Each row is one of 12 crystals of space group P6/mmm, and the columns give its density of states near the Fermi level and density as calculated with PBEsol using VASP 6.6.1.

```
crystal,DOS within 0.2 eV of the Fermi level (states/eV per atom),density (g/cm³)
BaSn5,0.50,6.99
TaMo2B6,0.48,9.20
CsC8,0.22,3.00
LaAl3Pd2,0.47,6.58
YP2,0.40,4.62
LaIr3Pb2,0.54,15.01
SnSb,0.51,7.27
CuC6,0.24,3.70
SiSb,0.48,5.63
RhPb,0.36,12.51
LaPd5,0.83,10.37
SrPt5,0.58,16.07
```

SrPt5 has the highest density, 16.07 g/cm³, and CsC8 the lowest, 3.00 g/cm³. Where the density is higher, the density of states near the Fermi level is usually higher too. BaSn5 and RhPb break the rule: RhPb has a higher density (12.51 g/cm³ against 6.99 g/cm³) and still a lower density of states near the Fermi level (0.36 states/eV per atom against 0.50 states/eV per atom).